**A table of elastic constant C12, maximum zone-centre phonon frequency without LO shift and elastic constant C33 for crystals of four elements**

The elastic constant C12, maximum zone-centre phonon frequency without LO shift and elastic constant C33 shown for these 9 crystals of four elements are calculated values, obtained with MACE-MPA-0 in MACE.

| crystal | structure | C12 (GPa) | max. phonon at Γ, no LO shift (cm⁻¹) | C33 (GPa) |
|---|---|---|---|---|
| LiYTeSe | P3m1 | 17.5 | 290.9 | 66 |
| InCdSbS | R3m | 32.2 | 255.0 | 84 |
| BaCu2GeO4 | P-3m1 | 35.8 | 711.9 | 203 |
| Si2Ge2SnC | P3m1 | 64.1 | 573.0 | 143 |
| MgZr2As3Cl | P4/mmm | 64.5 | 225.8 | 168 |
| Sr2ZrHfO6 | P4/m | 86.8 | 745.9 | 341 |
| Zr4Al2CO | P-3m1 | 87.5 | 488.1 | 181 |
| MnCdSn2O6 | R3 | 129.7 | 578.2 | 176 |
| La2Ti2TeO5 | P4/mmm | 136.9 | 627.7 | 145 |

Sorting the table by elastic constant C33 reveals a broad trend: crystals with a higher elastic constant C33 mostly have a higher maximum zone-centre phonon frequency without LO shift too. Zr4Al2CO and La2Ti2TeO5 do not fit the pattern. The elastic constant C33 of Zr4Al2CO, 181 GPa, is higher than that of La2Ti2TeO5, 145 GPa, but its maximum zone-centre phonon frequency without LO shift is lower: 488.1 cm⁻¹ versus 627.7 cm⁻¹. Whether every crystal here can actually be made is a question these calculations cannot answer, and some are known only on paper.